Results for crystals that contain oxygen: formation energy, shear modulus, longitudinal speed of sound and Debye temperature

This table collects formation energy, shear modulus, longitudinal speed of sound and Debye temperature for 11 crystals that contain oxygen, all obtained from PBE+D3(BJ) calculations in the unnamed plane-wave code.

| crystal | structure | formation energy (eV/atom) | shear modulus (GPa) | longitudinal speed of sound (km/s) | elastic Debye temperature (K) |
|---|---|---|---|---|---|
| Mg2SiSnO6 | R3 | −2.4516 | 96 | 7.79 | 683 |
| Ba2NbAlO6 | Fm-3m | −3.0302 | 101 | 6.83 | 561 |
| Ba2ScNbO6 | Fm-3m | −3.2116 | 96 | 6.80 | 545 |
| SiPbO3 | Cmcm | −1.8572 | 76 | 5.25 | 446 |
| ZnCdSn2O6 | R3 | −1.5186 | 43 | 5.34 | 361 |
| Ba2LaNbO6 | C2/m | −3.0948 | 43 | 5.40 | 348 |
| YBiS2O | P4/nmm | −1.8542 | 32 | 4.38 | 279 |
| SnSb2O6 | R3 | −1.2424 | 17 | 3.52 | 237 |
| Cd2Bi2BrClO4 | Pm | −1.2383 | 18 | 3.14 | 197 |
| CdBiBrO2 | P2_1/m | −1.2156 | 17 | 3.10 | 190 |
| CsRb5O6 | Imm2 | −1.0943 | 10 | 3.15 | 183 |

Of all entries, Ba2NbAlO6 has the highest shear modulus (101 GPa). The lowest belongs to CsRb5O6 (10 GPa). Sorting by Debye temperature shows a tendency: a higher Debye temperature is usually paired with a higher shear modulus. Mg2SiSnO6 departs from the tendency relative to Ba2NbAlO6: a higher Debye temperature (683 K against 561 K) with a lower shear modulus (96 GPa against 101 GPa).